# Transverse speed of sound, Young's modulus and elastic constant C12 for a set of crystals that contain nitrogen

This table gives calculated transverse speed of sound, Young's modulus and elastic constant C12 for 8 crystals that contain nitrogen. The method is PET-MAD-S 1.6, and the calculations were done in UPET 0.3.1.

```
crystal           transverse speed of sound (km/s)  Young's modulus (GPa)  C12 (GPa)
Y3CuN (Pm-3m)                                3.089                 128.17      46.49
Hf3CuN4 (Pm-3m)                              3.538                 386.26     140.27
Ta5VN6 (P-6)                                 3.552                 407.71     218.43
ScGa5N6 (P3m1)                               3.848                 214.01     117.11
HfNb3N4 (P-6m2)                              4.310                 438.41     163.17
HfNb2VN4 (P-6m2)                             4.351                 436.28     163.45
YScN2 (P4/mmm)                               5.154                 318.24      75.00
Sc2GaN3 (P4/mmm)                             5.417                 365.52      59.88
```

The elastic constant C12 ranges from 46.49 GPa for Y3CuN to 218.43 GPa for Ta5VN6. The Young's modulus mostly follows the elastic constant C12. A higher elastic constant C12 usually comes with a higher Young's modulus. Ta5VN6 and HfNb3N4 go against this. Although Ta5VN6 has the higher elastic constant C12 of the two (218.43 GPa and 163.17 GPa), its Young's modulus of 407.71 GPa is lower than the 438.41 GPa of HfNb3N4. Splitting the table helps here. The 3 crystals that contain scandium have a mean elastic constant C12 of 84.00 GPa, the others one of 146.36 GPa.